This data set lists the substitution energy, density of states near the Fermi level and distance to the site's neighbours of 15 gallium-doped crystals, all calculated with PBEsol in VASP.

| crystal | crystal structure | defect | substitution energy (eV) | DOS within 0.4 eV of the Fermi level (states/eV per atom) | mean distance to neighbours (Å) |
|---|---|---|---|---|---|
| Co9S8 | Fm-3m | Ga-doped, cell of 34 atoms | 2.020 | 0.539 | 2.454 |
| MnPt3 | Cu3Au type | Ga-doped, cell of 32 atoms | -0.463 | 0.775 | 2.748 |
| Al2Ru | P4/mmm | Ga-doped, cell of 24 atoms | 0.212 | 0.371 | 2.762 |
| AlRu | P4/mmm | Ga-doped, −2.4% biaxial strain in the (001) plane, cell of 32 atoms | 0.613 | 0.704 | 2.553 |
| TiN | rock salt | Ga-doped, cell of 32 atoms | 4.328 | 0.373 | 2.085 |
| NbAl12 | Im-3 | Ga-doped, cell of 26 atoms | -0.039 | 0.460 | 2.849 |
| SiGeSn | P-3m1 | Ga-doped, cell of 24 atoms | -0.190 | 0.131 | 2.476 |
| Ge2SnC | R3m | Ga-doped, cell of 28 atoms | 0.042 | 0.111 | 2.415 |
| Al6CuPt | P4/mmm | Ga-doped, cell of 32 atoms | 0.040 | 0.359 | 2.864 |
| Al3S4 | Fd-3m | Ga-doped, cell of 28 atoms | 0.608 | 0.203 | 2.555 |
| Ta3Al5 | P4/mmm | Ga-doped, cell of 32 atoms | 0.053 | 0.440 | 2.832 |
| Mg | fcc | Ga-doped, cell of 27 atoms | -0.307 | 0.445 | 3.113 |
| CoSi2 | I4/mmm | Ga-doped, +1% biaxial strain in the (001) plane, cell of 24 atoms | 0.781 | 0.397 | 2.367 |
| HfBe2 | P6/mmm | Ga-doped, cell of 36 atoms | -0.916 | 0.555 | 2.243 |
| RuO2 | P4_2/mnm | Ga-doped, cell of 24 atoms | -1.406 | 0.635 | 1.987 |

Of all crystals in the table, Ga-doped Mg has the largest distance to the site's neighbours (3.113 Å) and Ga-doped RuO2 the smallest (1.987 Å). There is no clear connection between the substitution energy and the distance to the site's neighbours among these crystals.